Lattice parameter a and degree of spin polarisation near the Fermi level of crystals of space group P-4m2

Below you'll find 8 crystals of space group P-4m2 with their lattice parameter a and degree of spin polarisation near the Fermi level. These are calculated values. The method was LDA, run in the unnamed code.

```
crystal      a (Å)  degree of spin polarisation (%)
Fe2Co3Ni3    3.462                               30
La2Co3AuSi4  4.013                                2
HfVO4        3.416                               97
La2Mn3AuSi4  4.053                               18
V3Fe3Co2     3.960                               11
MnCoNi3Pd3   3.604                               61
Cr2SeO       3.206                               40
La2Fe3AuSi4  4.028                               18
```

HfVO4 has the highest degree of spin polarisation near the Fermi level in the table, at 97 %. La2Co3AuSi4 has the lowest, at 2 %. Crystals with a larger lattice parameter a mostly have a lower degree of spin polarisation near the Fermi level. It is a tendency, not a strict rule. La2Mn3AuSi4 is one case that doesn't fit. Its lattice parameter a of 4.053 Å is larger than the 4.013 Å of La2Co3AuSi4. Its degree of spin polarisation near the Fermi level of 18 % is higher than the 2 % of La2Co3AuSi4. Averaged over the 3 crystals that contain lanthanum, the degree of spin polarisation near the Fermi level is 13 %. For the rest it is 48 %.